**Crystals that contain tellurium: calculated band gap and density**

The table lists the band gap and density of 12 crystals that contain tellurium, calculated with PBEsol in Quantum ESPRESSO.

\begin{tabular}{lrr}
\hline
crystal & band gap (eV) & density (g/cm³) \\
\hline
K4TeSe (P4/mmm) & 2.050 & 2.516 \\
Rb2TeSe4 (C2/m) & 0.726 & 4.676 \\
MgZnCd3Te5 (Cm) & 0.998 & 5.397 \\
WMo2TeO12 (P4) & 0.677 & 5.457 \\
Y2Ge2Te5 (P-3m1) & 0.842 & 5.931 \\
Pd2TeSe2S (P2\_1) & 0.619 & 6.423 \\
AsTe (rock salt) & 0.000 & 6.734 \\
SnPbTeSe (Pmm2) & 0.000 & 7.260 \\
SrHfSb2Te2 (P4mm) & 0.000 & 7.669 \\
Pd2TeSe3 (P2\_1) & 0.000 & 7.790 \\
CdPbTe2 (Cm) & 0.000 & 7.960 \\
Hg2Sb2Te5 (P3m1) & 0.000 & 8.087 \\
\hline
\end{tabular}

The density ranges from 2.516 g/cm³ for K4TeSe to 8.087 g/cm³ for Hg2Sb2Te5. For the majority of entries, a larger band gap is accompanied by a lower density. The tendency does not hold for MgZnCd3Te5 relative to Rb2TeSe4: with 0.998 eV against 0.726 eV, MgZnCd3Te5 has the larger band gap, but its density of 5.397 g/cm³ is higher than that of Rb2TeSe4, 4.676 g/cm³.